Effective hole mass and band gap across crystals of three elements

The rows hold 13 crystals of three elements. Their effective hole mass and band gap are calculated values, obtained with PBE in GPAW.

| crystal | hole mass (mₑ) | band gap (eV) |
|---|---|---|
| CaMnTe2 (C2/m) | 0.38 | 0.61 |
| K3SI (R3) | 1.72 | 1.78 |
| CaTiO3 (Amm2) | 1.33 | 2.36 |
| Sc4Al3N7 (C2/m) | 0.44 | 0.66 |
| Ga2HgSe4 (I-4) | 0.25 | 0.94 |
| Y2TiO5 (Cmcm) | 1.57 | 3.19 |
| LiBiTe2 (R3m) | 0.36 | 0.72 |
| NbInC2 (P6_3mc) | 0.70 | 0.48 |
| Al4AsP3 (Pm) | 0.23 | 0.48 |
| Ca3Se2S (P3m1) | 0.68 | 2.06 |
| HfSi2C3 (P3m1) | 2.22 | 0.94 |
| InPS3 (Immm) | 0.95 | 1.47 |
| Cs2TeCl6 (Fm-3m) | 2.69 | 2.69 |

Cs2TeCl6 has the largest effective hole mass in the table, 2.69 mₑ. Al4AsP3 has the smallest effective hole mass, 0.23 mₑ. Where the effective hole mass is larger, the band gap is mostly larger too. One exception is NbInC2. Its effective hole mass is larger than that of Ga2HgSe4, 0.70 mₑ against 0.25 mₑ. Yet its band gap is smaller, 0.48 eV against 0.94 eV. A further exception: HfSi2C3 has a larger effective hole mass than Ca3Se2S (2.22 mₑ vs. 0.68 mₑ), but its band gap is smaller (0.94 eV vs. 2.06 eV).